**Density and volume per atom of crystals that contain iron**

We calculated the density and volume per atom of 14 crystals that contain iron with EAM in LAMMPS. The table gives the values. Unlike the other columns, the mean atomic mass did not come from the calculations. It followed directly from the formula.

```
crystal            density (g/cm³)  volume per atom (Å³)  mean atomic mass (u)
Fe3Co2 (R-3m)                8.284                 11.44                  57.1
Fe3Co2Ni (Cmmm)              8.337                 11.42                  57.3
Fe3CoNi3 (Imm2)              8.498                 11.24                  57.5
Fe2NiAg (P3m1)               8.726                 13.24                  69.6
Fe4Co3Pd (P4/mmm)            8.926                 11.78                  63.3
FeNi (Imma)                  9.132                 10.41                  57.3
FeCoNiPd (R3m)               9.445                 12.30                  70.0
Fe3Pd2 (I4/mmm)              9.910                 12.75                  76.1
FeCo2Pd2 (C2/m)             10.001                 12.84                  77.3
FeCoPd2 (Heusler)           10.381                 13.10                  81.9
FeNi6Pt (R-3m)              11.214                 11.16                  75.4
Fe9CoPt2 (C2/m)             11.439                 11.51                  79.3
Fe2CoPt (Pmm2)              12.775                 11.88                  91.4
FeNi3Pt4 (P-4m2)            16.527                 12.71                 126.5
```

The density and the mean atomic mass mostly rose together: crystals with a higher density generally showed a higher mean atomic mass. Comparing FeNi with Fe2NiAg went against the tendency: the density of FeNi was higher (9.132 g/cm³ against 8.726 g/cm³), yet its mean atomic mass was lower (57.3 u against 69.6 u). We traced the lower density of Fe2NiAg to its volume per atom of 13.24 Å³, against 10.41 Å³ for FeNi. Its heavier atoms were not enough to offset this. Splitting the table gave a mean density of 12.989 g/cm³ for the 4 crystals that contain platinum and of 9.164 g/cm³ for the rest. The density ranged from 8.284 g/cm³ for Fe3Co2 to 16.527 g/cm³ for FeNi3Pt4, so these two crystals had the lowest and the highest density in the set.